## Computed formation energies of crystals that contain aluminium

The table lists the formation energies of 8 crystals that contain aluminium, calculated with rVV10 in VASP. The mean atomic mass is not a calculated result but follows directly from the formula.

| crystal | formation energy (eV/atom) | mean atomic mass (u) |
|---|---|---|
| AlBSb2 (Amm2) | 0.67 | 70.33 |
| AlB3As4 (C2/m) | 0.31 | 44.89 |
| AlB3P4 (C2/m) | 0.00 | 22.91 |
| AlBP2 (C2/m) | −0.23 | 24.93 |
| Al4Ga2As3I3 (Cm) | −0.28 | 71.07 |
| AlGa2BN4 (Cm) | −0.40 | 29.16 |
| Al2Bi2Te3S3 (Pm) | −0.44 | 95.09 |
| Al2B4PN5 (Cm) | −0.82 | 16.52 |

At 0.67 eV/atom, the formation energy of AlBSb2 is the highest in the set. The formation energy of Al2B4PN5, −0.82 eV/atom, is the lowest. In this set, the formation energy does not follow the mean atomic mass in any clear way. Despite a similar mean atomic mass of 70.33 u for AlBSb2 and 71.07 u for Al4Ga2As3I3, the two differ in formation energy: 0.67 eV/atom against −0.28 eV/atom.